### Change in volume per atom and density of states near the Fermi level computed for a set of point defects in crystals that contain aluminium

The table lists the change in volume per atom and density of states near the Fermi level of 11 point defects in crystals that contain aluminium, calculated with r2SCAN in VASP.

```
crystal      crystal structure                      defect  change in volume (%)  DOS within 0.4 eV of the Fermi level (states/eV per atom)
AlMoB                     Cmcm  Cl-doped, cell of 30 atoms                   5.2                                                        0.2
Al                         hcp                    3.12% In                   2.2                                                        0.4
AlPt3                   I4/mcm  Pb-doped, cell of 32 atoms                   2.1                                                        0.5
La3Al11                   Immm  Sn-doped, cell of 28 atoms                   1.5                                                        0.4
AlNi                 CsCl type  Ga-doped, cell of 32 atoms                   0.1                                                        0.4
NbAl3                   I4/mmm  Ga-doped, cell of 36 atoms                  −0.1                                                        0.1
ZrAl3                   I4/mmm                    8.33% Ga                  −0.2                                                        0.3
Zr10AlGaSn6              P-31m                       5% Hf                  −0.2                                                        0.6
NbAl6W                  P4/mmm                    8.33% Zn                  −0.6                                                        0.3
ScAl2              cubic Laves                      25% Hf                  −1.6                                                        0.4
MnAlGe                  P4/nmm                      25% Si                  −1.6                                                        0.3
```

The change in volume per atom and the density of states near the Fermi level appear unrelated across these crystals.